For 11 point defects in crystals that contain lanthanum, we compute the gap between filled and empty levels and maximum atomic spin moment with PBE, using CP2K, and collect the results in the table below. The crystal structures come from an earlier relaxation with PBEsol.

| crystal | crystal structure | defect | gap between filled and empty levels (eV) | max. spin moment of an atom (μB) |
|---|---|---|---|---|
| LaScTa2O8 | Cm | N-doped, cell of 24 atoms | 0.9 | 0.801 |
| LaB2ClO4 | P-1 | N-doped, cell of 32 atoms | 0.8 | 0.899 |
| LaNbO4 | C2/c | N-doped, cell of 24 atoms | 0.6 | 0.811 |
| La5YO9 | Cm | P-doped, cell of 30 atoms | 0.2 | 0.715 |
| LaYTa2O8 | P2 | W-doped, cell of 24 atoms | 0.2 | 0.862 |
| LaLuTa2O8 | C2 | Ta interstitial, cell of 25 atoms | 0.1 | 0.501 |
| LaBN2 | P-1 | B interstitial, cell of 25 atoms | 0.1 | 0.419 |
| La2AlGaO6 | I4/m | Zr-doped, cell of 40 atoms | 0.0 | 0.793 |
| La2YScO6 | Amm2 | Sc interstitial, cell of 31 atoms | 0.0 | 0.504 |
| La2ScAlO6 | R-3 | Cd-doped, cell of 40 atoms | 0.0 | 0.130 |
| LaYNb2O8 | C2 | Sn-doped, cell of 24 atoms | 0.0 | 0.266 |

N-doped LaB2ClO4 has the largest maximum atomic spin moment in the table (0.899 μB), and Cd-doped La2ScAlO6 has the smallest maximum atomic spin moment (0.130 μB). Crystals with a larger maximum atomic spin moment tend to have a larger gap between filled and empty levels as well. The trend breaks for Zr-doped La2AlGaO6 and the Ta interstitial in LaLuTa2O8. Although the maximum atomic spin moment of Zr-doped La2AlGaO6 is larger (0.793 μB, compared with 0.501 μB for the Ta interstitial in LaLuTa2O8), the gap between filled and empty levels of Zr-doped La2AlGaO6 is smaller (0.0 eV, compared with 0.1 eV). We find a further exception in W-doped LaYTa2O8 and N-doped LaScTa2O8. Although W-doped LaYTa2O8 has the larger maximum atomic spin moment (0.862 μB for W-doped LaYTa2O8, 0.801 μB for N-doped LaScTa2O8), its gap between filled and empty levels of 0.2 eV is smaller than the 0.9 eV of N-doped LaScTa2O8. N-doped LaScTa2O8 and Zr-doped La2AlGaO6 have nearly the same maximum atomic spin moment (0.801 μB and 0.793 μB), but their gaps between filled and empty levels differ clearly (0.9 eV and 0.0 eV).